The table lists the effective hole mass and band gap of 11 crystals of space group Cm, calculated with PBE+D3 in SIESTA. Input structures were relaxed with PBE+D3(BJ) in a separate step. The mean atomic masses listed are formula-based values, not calculation results.

| crystal | mean atomic mass (u) | hole mass (mₑ) | band gap (eV) |
|---|---|---|---|
| Ga6SeS5 | 54.8 | 0.36 | 1.37 |
| MgSn3O4 | 55.6 | 1.61 | 1.13 |
| AlInS3 | 47.6 | 0.74 | 1.11 |
| Ga5InSe4S2 | 70.3 | 0.25 | 0.91 |
| GaIn3S4 | 67.8 | 0.28 | 0.90 |
| Ga3In3Se4S2 | 77.8 | 0.21 | 0.65 |
| Ga5In3Se8 | 82.8 | 0.17 | 0.59 |
| GaIn3Se4 | 91.3 | 0.12 | 0.36 |
| SiGeP2 | 40.7 | 0.32 | 0.35 |
| GaIn5Se6 | 93.1 | 0.11 | 0.35 |
| Ge2AsP | 62.8 | 0.31 | 0.35 |

MgSn3O4 has the largest effective hole mass in the table (1.61 mₑ), and GaIn5Se6 has the smallest effective hole mass (0.11 mₑ). The data show a general trend of mean atomic mass falling with increasing effective hole mass. MgSn3O4 deviates from this trend: its effective hole mass (1.61 mₑ) exceeds that of SiGeP2 (0.32 mₑ), yet its mean atomic mass (55.6 u) is higher than that of SiGeP2 (40.7 u).